The table lists the effective electron mass, effective hole mass and band gap of 8 crystals of 5 elements, as calculated with PW91 in SIESTA. Relaxation of the crystal structures had been carried out with PBEsol before these calculations.

<table>
<tr><th>crystal</th><th>electron mass (mₑ)</th><th>hole mass (mₑ)</th><th>band gap (eV)</th></tr>
<tr><td>Lu2TaNbSi4O16 (P-4m2)</td><td>1.9</td><td>4.16</td><td>2.78</td></tr>
<tr><td>CsLiTaNbO6 (R3m)</td><td>1.0</td><td>1.69</td><td>2.67</td></tr>
<tr><td>Na4Zn4SiSe2C (I4mm)</td><td>0.9</td><td>1.41</td><td>0.89</td></tr>
<tr><td>RbLiTaNbO6 (R3m)</td><td>0.8</td><td>1.52</td><td>2.46</td></tr>
<tr><td>Cs4Li2GaInCl12 (I4/mmm)</td><td>0.6</td><td>1.68</td><td>0.81</td></tr>
<tr><td>PdPt3Te2Se2S4 (P1)</td><td>0.6</td><td>0.73</td><td>0.91</td></tr>
<tr><td>Na3AgSb4Se7S (Cm)</td><td>0.2</td><td>0.54</td><td>0.32</td></tr>
<tr><td>Al4GaInSb2As4 (Cm)</td><td>0.1</td><td>0.33</td><td>0.85</td></tr>
</table>

A general tendency is observed for the effective hole mass and the effective electron mass to rise together. One departure is seen for Cs4Li2GaInCl12, whose effective hole mass of 1.68 mₑ is larger than the 1.41 mₑ of Na4Zn4SiSe2C, while its effective electron mass of 0.6 mₑ is smaller than the 0.9 mₑ of Na4Zn4SiSe2C.